## Crystals that contain antimony, elastic constant C33 and elastic constant C44

Calculated values, SevenNet-l3i5 in SevenNet: elastic constant C33 and elastic constant C44 for 17 crystals that contain antimony, one row per crystal. The mean atomic mass is not a result of the calculations. It follows from the formula.

```
crystal	structure	mean atomic mass (u)	C33 (GPa)	C44 (GPa)
B5SbAs4	R3m	48	213.9	54.2
TiCrNi2Sb2	R3m	77	180.4	51.8
AlB6Sb7	R3	67	159.6	43.0
MgPbSb4O12	P-31m	51	107.7	38.7
CoRuSi2Sb2	R3m	77	183.9	34.1
CdPbSb4O12	P-31m	55	102.1	31.9
In3SbP2	I-4m2	88	77.5	28.0
CdSbO3	R3	56	122.4	27.4
Y4SbAsS3	P-6m2	72	101.8	26.6
AlGaSbAs	P3m1	73	101.4	21.3
Ga2InSbAs2	P3m1	88	81.8	19.6
Bi3Sb5	R3m	154	43.5	16.1
In2SbAs	P3m1	107	66.7	14.4
Al2InSb3	P3m1	89	65.7	13.0
AlIn6Sb7	R3	112	59.1	11.4
Ge3Sb4	P31c	101	34.0	6.4
InNiSb2	P-4m2	104	42.4	6.4
```

The elastic constant C44 and the elastic constant C33 tend to rise together in this table, although a few rows break the pattern. I note AlB6Sb7 as an exception. Against CoRuSi2Sb2, it has the higher elastic constant C44 (43.0 GPa against 34.1 GPa), while its elastic constant C33 is lower (159.6 GPa against 183.9 GPa). The elastic constant C33 runs from 34.0 GPa for Ge3Sb4 up to 213.9 GPa for B5SbAs4. Taking only the 6 crystals that contain indium, I get a mean elastic constant C33 of 65.5 GPa. The others give 122.8 GPa. Whether every crystal here can be made is not something these calculations show. Some are only on paper.